Below are density and formation energy for 13 crystals that contain phosphorus. The values were computed with r2SCAN, using the unnamed code.

| crystal | structure | density (g/cm³) | formation energy (eV/atom) |
|---|---|---|---|
| ScPO4 | I4_1/amd | 3.693 | -3.17 |
| TaNbP2 | Imm2 | 8.792 | -1.06 |
| Ca3Ag3As2P | P-6 | 5.521 | -0.90 |
| Ca3Ag3Sb2P | P-6 | 5.740 | -0.82 |
| Ta2V2Si4AsP3 | I4mm | 7.135 | -0.55 |
| Al3Ga2Sb2P3 | R3m | 3.896 | -0.41 |
| GaInP2 | P3m1 | 4.454 | -0.40 |
| GaIn3P4 | Cm | 4.591 | -0.38 |
| CuGePS | R3m | 4.420 | -0.30 |
| Ga2In2Sb3P | P-42m | 5.385 | -0.23 |
| CdGeAsP | I2_12_12_1 | 5.072 | -0.16 |
| In4PN3 | P3m1 | 6.209 | -0.03 |
| Al4GaP7N12 | P3m1 | 3.552 | -0.03 |

No clear connection between density and formation energy is apparent here.